**Calculated mean nearest-neighbour distance, maximum zone-centre phonon frequency without LO shift and minimum optical phonon frequency for crystals that contain lithium**

The table below lists mean nearest-neighbour distance, maximum zone-centre phonon frequency without LO shift and minimum optical phonon frequency for 10 crystals that contain lithium, all calculated with LDA in Quantum ESPRESSO.

| crystal | structure | mean nearest-neighbour distance (Å) | max. phonon at Γ, no LO shift (cm⁻¹) | min. optical phonon at Γ (cm⁻¹) |
|---|---|---|---|---|
| LiNbO3 | R3c | 1.907 | 890.4 | 152.26 |
| LiNbO2 | P6_3/mmc | 2.085 | 720.9 | 74.08 |
| Li3N | P6_3/mmc | 2.007 | 641.4 | 243.99 |
| Li3ClO | Pm-3m | 2.043 | 601.4 | 158.59 |
| Li2AgPd | Heusler | 2.558 | 439.8 | 130.53 |
| Li2CdPd | Heusler | 2.614 | 431.3 | 103.75 |
| Na3LiS4 | P-3m1 | 2.463 | 429.3 | 40.57 |
| Li2CuAs | Heusler | 2.525 | 406.3 | 73.11 |
| SrLi2GeS4 | I-42m | 2.359 | 403.0 | 106.15 |
| Li2AuAs | Heusler | 2.627 | 367.8 | 93.60 |

The mean nearest-neighbour distance is largest for Li2AuAs, at 2.627 Å, and smallest for LiNbO3, at 1.907 Å. In most cases a larger mean nearest-neighbour distance goes along with a lower maximum zone-centre phonon frequency without LO shift. Li2AgPd and SrLi2GeS4 are a case where it does not hold. Li2AgPd has 2.558 Å for mean nearest-neighbour distance and SrLi2GeS4 has 2.359 Å, yet the maximum zone-centre phonon frequency without LO shift of Li2AgPd is higher, at 439.8 cm⁻¹ against 403.0 cm⁻¹.